The elastic constant C44 and density of states near the Fermi level of 9 crystals that contain gold are listed in the table below. All values were calculated with PBEsol in VASP.

| crystal | structure | C44 (GPa) | DOS within 0.2 eV of the Fermi level (states/eV per atom) |
|---|---|---|---|
| CuAuSn | I4/mmm | 35.59 | 0.297 |
| CdAu | CsCl type | 51.64 | 0.248 |
| InAu3 | Fm-3m | 40.70 | 0.282 |
| CaCdAu2 | Heusler | 30.68 | 0.378 |
| LiAlAu2 | Heusler | 66.36 | 0.247 |
| AlGaAu | half-Heusler | 40.20 | 0.293 |
| ScAlAu2 | Heusler | 37.31 | 0.446 |
| Zn2Au | antifluorite | 2.37 | 0.357 |
| CdAu3Pb | P3m1 | 20.19 | 0.292 |

- Values of the elastic constant C44 range from 2.37 GPa for Zn2Au to 66.36 GPa for LiAlAu2.
- In most cases, the density of states near the Fermi level is lower where the elastic constant C44 is higher.
- The tendency does not hold for ScAlAu2 and CdAu3Pb. With an elastic constant C44 of 37.31 GPa, ScAlAu2 exceeds CdAu3Pb (20.19 GPa), but its density of states near the Fermi level, 0.446 states/eV per atom, is higher than that of CdAu3Pb, 0.292 states/eV per atom.
- The 3 crystals that contain aluminium have a mean elastic constant C44 of 47.96 GPa, compared with 30.20 GPa for the remaining crystals.